Calculated mean nearest-neighbour distances of crystals of three elements

Calculated values of the mean nearest-neighbour distances for 7 crystals of three elements are summarized below. The calculations used PET-OMat-S as implemented in UPET 0.3.1. The column for the mean atomic mass is derived from the formula rather than from the calculations.

| crystal | mean atomic mass (u) | mean nearest-neighbour distance (Å) |
|---|---|---|
| Zn3CdO4 (P3m1) | 47 | 2.0186 |
| Fe2CoO4 (spinel) | 34 | 2.0210 |
| LuTaO4 (P-4m2) | 70 | 2.0782 |
| Cu2SeO (P-4m2) | 56 | 2.0935 |
| NiPdPt2 (Pmmm) | 139 | 2.6856 |
| Ag6SnSb (Pmm2) | 111 | 2.9822 |
| Pb2TeSe (Pmmm) | 155 | 3.1491 |

The values of the mean nearest-neighbour distance span a range between Zn3CdO4, at 2.0186 Å, and Pb2TeSe, at 3.1491 Å. The mean atomic mass and the mean nearest-neighbour distance broadly rise together: a higher mean atomic mass usually goes with a larger mean nearest-neighbour distance. Zn3CdO4 runs against this trend. Its mean atomic mass is higher than that of Fe2CoO4 (47 u against 34 u), yet its mean nearest-neighbour distance is smaller (2.0186 Å against 2.0210 Å).